Minimum direct gaps of crystals of space group I-42m

This table holds the minimum direct gaps of 9 crystals of space group I-42m. The numbers come from PBEsol calculations run in SIESTA. The crystal structures were relaxed beforehand with another method, PBE. The mean atomic mass is not a calculated result. It follows from the formula.

| crystal | minimum direct gap (eV) | mean atomic mass (u) |
|---|---|---|
| Zr3HfSe8 | 0.7 | 90.33 |
| Zr3HfS8 | 1.0 | 59.05 |
| SrCaTi2O6 | 2.1 | 31.94 |
| KLi2PS4 | 2.4 | 26.52 |
| Hf3TiO8 | 3.5 | 59.28 |
| Hf3SnO8 | 3.6 | 65.18 |
| NaLaZr2O6 | 3.6 | 44.03 |
| Zr3HfO8 | 4.1 | 48.35 |
| ZrHf3O8 | 4.4 | 62.89 |

Plot mean atomic mass against minimum direct gap for these crystals. The points show no clear pattern. Take the 6 crystals that contain oxygen. On average, their minimum direct gap is 3.5 eV. The other crystals average 1.4 eV.